Each row of the table corresponds to one of 6 crystals of space group Imm2 that contain phosphorus and gives its lattice parameter c and formation energy. The values were calculated with PBE+D3 using CP2K.

\begin{tabular}{lrr}
\hline
crystal & c (Å) & formation energy (eV/atom) \\
\hline
In3As2P & 6.083 & -0.2516 \\
In3AsP2 & 5.997 & -0.2294 \\
Al2Ga3Sb3P2 & 5.905 & -0.2736 \\
Ga3AsP2 & 5.563 & -0.4075 \\
Al3AsP2 & 5.543 & -0.5819 \\
In2B3P5 & 5.290 & -0.0882 \\
\hline
\end{tabular}

The formation energies do not follow the lattice parameters c in any clear way across this set. Of all entries, In2B3P5 has the highest formation energy, at -0.0882 eV/atom, while Al3AsP2 has the lowest formation energy, at -0.5819 eV/atom. In the series Al3AsP2 -0.5819 eV/atom, Ga3AsP2 -0.4075 eV/atom, In3AsP2 -0.2294 eV/atom, where only one element changes as it moves down its group, the formation energy rises at every step.